Elastic constant C44 and longitudinal speed of sound of crystals that contain strontium

This table lists the elastic constant C44 and longitudinal speed of sound of 19 crystals that contain strontium, which I calculated with MACE-MPA-0+D3(BJ) in MACE 0.3.16. Unlike the other columns, the mean atomic mass needs no calculation beyond the formula.

```
crystal              structure  mean atomic mass (u)  C44 (GPa)  longitudinal speed of sound (km/s)
SrMnSeO6                  P312                    35         44                               6.065
Sr2SiO4                 I4/mmm                    38         79                               6.963
SrTi2SnO6                Fm-3m                    40        100                               7.748
BaSr2Ti3O9               P-3m1                    40        109                               7.825
SrCa2S3                  P-3m1                    44         48                               6.023
SrZrO3        cubic perovskite                    45         72                               7.388
SrZrO3                  P4/mbm                    45         86                               7.120
Ba2SrZrTi2O9             P-3m1                    46         98                               7.223
SrTi2PbO6                Fm-3m                    49        105                               6.937
Sr2LuFeO6                Fm-3m                    50         62                               5.829
BaSrZr2O6                Fm-3m                    50         75                               7.045
Sr2InSbO6               P4/mmm                    51         43                               5.946
Sr2ZrHfO6                 P4/m                    54         91                               6.605
Sr3HfSnO7                 I4mm                    56         67                               6.144
Sr2SnPbO6                Fm-3m                    60         53                               5.756
SrS                  rock salt                    60         27                               5.203
Sr2Ca2As2O              I4/mmm                    60         29                               5.048
Sr2HfPbO6                 P4/m                    66         77                               5.639
SrCa2Se3                 P-3m1                    67         41                               4.839
```

In this table BaSr2Ti3O9 reaches the highest longitudinal speed of sound, 7.825 km/s, while SrCa2Se3 has the lowest longitudinal speed of sound, 4.839 km/s. I see a tendency for crystals with a higher elastic constant C44 to have a higher longitudinal speed of sound too, with some exceptions. Against this tendency, the longitudinal speed of sound of SrTi2PbO6 (6.937 km/s) is lower than that of SrZrO3 (cubic perovskite) (7.388 km/s), although SrTi2PbO6 has a higher elastic constant C44 (105 GPa against 72 GPa). I split the table into the 4 crystals that contain titanium and the others. The mean longitudinal speed of sound is 7.433 km/s for the first group and 6.108 km/s for the second.